The table below lists the outward shift of the neighbours and defect formation energy of 12 germanium vacancies, as calculated with SevenNet-0 in SevenNet.

```
crystal     crystal structure                                                                 defect  mean outward shift of neighbours (Å)  defect formation energy (eV)
SiGeSn2                 P-4m2  Ge vacancy, +0.5% biaxial strain in the (001) plane, cell of 31 atoms                                 -0.41                          0.86
Si9Ge5                     C2                             Ge vacancy (site 1 of 3), cell of 27 atoms                                 -0.31                          2.35
SiGe                     Imm2                   Ge vacancy (next to 2 Ge and 2 Si), cell of 31 atoms                                 -0.29                          1.75
Si5Ge3                     Cm                             Ge vacancy (site 2 of 3), cell of 31 atoms                                 -0.26                          2.25
Si11Ge                   P3m1                                           Ge vacancy, cell of 47 atoms                                 -0.24                          2.36
Si13Ge3                    Cm                             Ge vacancy (site 3 of 3), cell of 31 atoms                                 -0.23                          2.07
GeO2                   P3_221                                           Ge vacancy, cell of 26 atoms                                 -0.19                          6.82
NiPd2RuGe2              P-4m2                                           Ge vacancy, cell of 23 atoms                                 -0.10                          2.51
MoSiGe                   I4mm                                           Ge vacancy, cell of 26 atoms                                 -0.03                          0.63
Ge3N4                   I-43d                                           Ge vacancy, cell of 27 atoms                                  0.04                          8.32
SiGeO4                   Cmmm                                           Ge vacancy, cell of 23 atoms                                  0.08                         10.92
ZrHfTiGeO8                I-4                                           Ge vacancy, cell of 59 atoms                                  0.19                         10.93
```

- Where the defect formation energy is higher, the outward shift of the neighbours is usually larger too.
- This does not hold for the Ge vacancy in Si9Ge5 and the Ge vacancy in MoSiGe. The defect formation energy is 2.35 eV for the Ge vacancy in Si9Ge5 and 0.63 eV for the Ge vacancy in MoSiGe, while the outward shift of the neighbours is -0.31 Å and -0.03 Å, so the outward shift of the neighbours of the Ge vacancy in Si9Ge5 is smaller.
- For the 3 entries that contain oxygen, the mean outward shift of the neighbours amounts to 0.03 Å, as against -0.20 Å for the remainder.